# Crystals that contain aluminium: volume per atom, band gap and formation energy

This table covers 17 crystals that contain aluminium. For each crystal it gives the volume per atom, band gap and formation energy. The values come from calculations with PBE in VASP.

```
crystal,volume per atom (Å³),band gap (eV),formation energy (eV/atom)
AlW3C2 (P6_3/mmc),12.6,0.00,0.11
AlInCu2 (P2/m),16.3,0.00,0.10
TiAl2W (P3m1),16.2,0.00,0.04
ZnAl (Cm),15.9,0.00,0.02
AlCuAg2 (Pmm2),15.7,0.00,-0.05
Al4B4As3P5 (P3m1),17.0,0.00,-0.14
AlIn4Sb4As (P1),33.6,0.00,-0.16
TiTaAl5Co (P4/mmm),15.2,0.00,-0.24
Al7Sb3As4 (R3m),26.3,0.47,-0.31
YAl6Cu6 (Immm),14.7,0.00,-0.36
Ga3AlAs4 (P-4m2),23.7,0.52,-0.38
AlGaInAsP2 (Pmm2),23.5,1.05,-0.39
Al3FeNi3Ag (P4mm),12.6,0.00,-0.39
Al4SbAs2P (P-42m),24.4,0.63,-0.40
Sc3AlIn2N6 (P3m1),14.4,1.52,-0.97
AlN (NiAs type),8.6,4.73,-1.08
Sr2AlBiO6 (P4/mmm),13.5,0.00,-2.15
```

For these crystals, knowing the formation energy does not help to guess the volume per atom.